Table of mean nearest-neighbour distance and band gap for crystals of three elements

For 12 crystals of three elements, mean nearest-neighbour distance and band gap were calculated with optB88-vdW using SIESTA. The results are listed below. The mean atomic mass needs no calculation. It is fixed by the formula.

| crystal | mean atomic mass (u) | mean nearest-neighbour distance (Å) | band gap (eV) |
|---|---|---|---|
| GeBi2Te4 (R-3m) | 143.00 | 3.091 | 0.64 |
| Ta3Nb4W (Pmmm) | 137.29 | 2.831 | 0.00 |
| TaIr2Mo (P4/mmm) | 165.34 | 2.774 | 0.00 |
| GaIn3P4 (Pm-3m) | 67.26 | 2.764 | 0.00 |
| NbAlRu2 (Heusler) | 80.51 | 2.688 | 0.00 |
| MgInNi2 (Heusler) | 64.13 | 2.671 | 0.00 |
| Mg3Se2S (I-4m2) | 43.82 | 2.545 | 2.83 |
| ZrHfCl6 (P-31m) | 60.30 | 2.530 | 0.00 |
| TiIrSi (P-62m) | 89.39 | 2.515 | 0.00 |
| GaIn3O6 (R3) | 51.02 | 2.080 | 1.01 |
| NaNbO3 (R-3) | 32.78 | 1.998 | 3.91 |
| Li2WO4 (spinel) | 37.39 | 1.906 | 4.51 |

Crystals with a higher mean atomic mass mostly have a larger mean nearest-neighbour distance as well. TiIrSi and MgInNi2 do not fit this pattern. Mean atomic mass is higher for TiIrSi (89.39 u against 64.13 u), while its mean nearest-neighbour distance is smaller (2.515 Å against 2.671 Å). The largest mean nearest-neighbour distance in the table belongs to GeBi2Te4 at 3.091 Å, the smallest to Li2WO4 at 1.906 Å.